### Maximum shift of a host atom and defect formation energy of nitrogen vacancies

For 8 nitrogen vacancies, the maximum shift of a host atom and defect formation energy were calculated with PET-OMat-S using UPET. The results are collected in the following table.

```
crystal     crystal structure                                               defect  max. shift of a host atom (Å)  defect formation energy (eV)
TiMoN2                   P3m1            N vacancy (site 1 of 4), cell of 31 atoms                          0.033                          3.41
InAlN2                   P3m1  N vacancy (next to 1 Al and 3 In), cell of 35 atoms                          0.253                          1.18
Ga4PN3                   P3m1            N vacancy (site 2 of 3), cell of 31 atoms                          0.113                          2.95
Al2GaIn3N6               P3m1  N vacancy (next to 1 Ga and 3 In), cell of 35 atoms                          0.158                          0.95
SrMg2N2                 P-3m1                          N vacancy, cell of 29 atoms                          0.112                          2.92
Ca2ZnN2                I4/mmm                          N vacancy, cell of 24 atoms                          0.214                          1.31
Al2GaN3                  P3m1            N vacancy (site 4 of 6), cell of 47 atoms                          0.022                          4.54
GaAlN2                   P3m1  N vacancy (next to 1 Al and 3 Ga), cell of 35 atoms                          0.115                          3.12
```

Ordering the crystals by maximum shift of a host atom shows that the defect formation energy mostly runs the other way. Those with a larger maximum shift of a host atom usually have a lower defect formation energy. The trend does not hold for all pairs. The maximum shift of a host atom of the N vacancy in GaAlN2 is larger than that of the N vacancy in SrMg2N2 (0.115 Å against 0.112 Å), but its defect formation energy is higher (3.12 eV against 2.92 eV). The defect formation energy ranges from 0.95 eV for the N vacancy in Al2GaIn3N6 to 4.54 eV for the N vacancy in Al2GaN3.

The defects are neutral, and their energies are for atoms exchanged with the pure elements.